## Computed electron–phonon coupling constant, lattice parameter c and mean nearest-neighbour distance for crystals of space group P6/mmm that contain platinum

In the unnamed code, with r2SCAN, the electron–phonon coupling constant, lattice parameter c and mean nearest-neighbour distance were calculated for 6 crystals of space group P6/mmm that contain platinum, and the table reports the results.

| crystal | electron–phonon coupling λ | c (Å) | mean nearest-neighbour distance (Å) |
|---|---|---|---|
| LaPt5 | 0.46 | 4.40 | 2.772 |
| CaPt5 | 0.36 | 4.40 | 2.746 |
| SrGa2Pt3 | 0.32 | 3.96 | 2.686 |
| YPt6B2 | 0.23 | 5.52 | 2.237 |
| CaPt6B2 | 0.20 | 5.49 | 2.238 |
| SrPt6B2 | 0.19 | 5.49 | 2.250 |

Of all entries, LaPt5 shows the largest mean nearest-neighbour distance and YPt6B2 the smallest, with 2.772 Å and 2.237 Å respectively. Crystals with a larger mean nearest-neighbour distance mostly have a smaller lattice parameter c. An exception is LaPt5 against SrGa2Pt3: LaPt5 has the larger mean nearest-neighbour distance of the two (2.772 Å against 2.686 Å), yet its lattice parameter c of 4.40 Å is larger than that of SrGa2Pt3 (3.96 Å).